We calculate the lattice parameter a and density of 9 crystals of space group P-6m2 that contain sulfur with rVV10, using VASP, and collect the results in the table below. Note the difference in origin: the calculations give the other values, while the formula gives the mean atomic mass.

\begin{tabular}{lrrr}
\hline
crystal & mean atomic mass (u) & a (Å) & density (g/cm³) \\
\hline
ZnSnS2 & 62.05 & 3.88 & 3.69 \\
NbRuS4 & 53.70 & 3.36 & 4.67 \\
ZrSnTe2S2 & 88.21 & 3.83 & 5.40 \\
SnTeS & 92.79 & 3.71 & 5.50 \\
ZrNbTe2S2 & 83.91 & 3.52 & 5.72 \\
WSn3Se4S4 & 82.01 & 3.62 & 5.78 \\
W3MoS8 & 75.33 & 3.22 & 6.73 \\
WMoTe2S2 & 99.85 & 3.39 & 7.44 \\
WTeS & 114.50 & 3.39 & 8.51 \\
\hline
\end{tabular}

You can see a tendency for the density to be higher where the mean atomic mass is higher. Compare ZrSnTe2S2 and W3MoS8: the mean atomic mass is 88.21 u for ZrSnTe2S2 and 75.33 u for W3MoS8, while the density is 5.40 g/cm³ and 6.73 g/cm³. So ZrSnTe2S2 has the higher mean atomic mass but a lower density. Why is ZrSnTe2S2 less dense than W3MoS8 when its atoms weigh more? Its atoms occupy 27.128 Å³ each, while those of W3MoS8 occupy 18.600 Å³, and this more than makes up for the extra mass. The density is highest for WTeS, at 8.51 g/cm³, and lowest for ZnSnS2, at 3.69 g/cm³.